Data for films with (110) faces: mean nearest-neighbour distance and surface energy

Below are 11 films with (110) faces with their mean nearest-neighbour distance and surface energy. All values are calculated, with MACE-MPA-0 in MACE 0.3.16.

```json
[
  {"crystal": "V2MnFe(110)", "crystal structure": "P4/mmm", "film": "8.0 Å", "mean nearest-neighbour distance (Å)": 2.42, "surface energy (J/m²)": 2.56},
  {"crystal": "TiFe(110)", "crystal structure": "CsCl type", "film": "8.2 Å", "mean nearest-neighbour distance (Å)": 2.50, "surface energy (J/m²)": 2.42},
  {"crystal": "AlN(110)", "crystal structure": "zinc blende", "film": "15.5 Å", "mean nearest-neighbour distance (Å)": 1.88, "surface energy (J/m²)": 2.18},
  {"crystal": "WMoSi3Ge(110)", "crystal structure": "P4mm", "film": "6.9 Å", "mean nearest-neighbour distance (Å)": 2.56, "surface energy (J/m²)": 1.81},
  {"crystal": "CoSi2(110)", "crystal structure": "fluorite", "film": "9.4 Å", "mean nearest-neighbour distance (Å)": 2.30, "surface energy (J/m²)": 1.61},
  {"crystal": "ZrHfN2(110)", "crystal structure": "P4/mmm", "film": "11.3 Å", "mean nearest-neighbour distance (Å)": 2.23, "surface energy (J/m²)": 1.40},
  {"crystal": "Sc2AlGaN4(110)", "crystal structure": "P4/mmm", "film": "10.8 Å", "mean nearest-neighbour distance (Å)": 2.10, "surface energy (J/m²)": 0.89},
  {"crystal": "SiO2(110)", "crystal structure": "rutile", "film": "5.9 Å", "mean nearest-neighbour distance (Å)": 1.71, "surface energy (J/m²)": 0.76},
  {"crystal": "Mg3ZnO4(110)", "crystal structure": "P4/mmm", "film": "4.2 Å", "mean nearest-neighbour distance (Å)": 2.12, "surface energy (J/m²)": 0.70},
  {"crystal": "La2CuSi(110)", "crystal structure": "P4/mmm", "film": "7.7 Å", "mean nearest-neighbour distance (Å)": 3.08, "surface energy (J/m²)": 0.70},
  {"crystal": "InCuSe2(110)", "crystal structure": "I-42d", "film": "8.2 Å", "mean nearest-neighbour distance (Å)": 2.45, "surface energy (J/m²)": 0.35}
]
```

The mean nearest-neighbour distance ranges from 1.71 Å for SiO2(110) to 3.08 Å for La2CuSi(110). Knowing the mean nearest-neighbour distance of a crystal in this table tells little about its surface energy.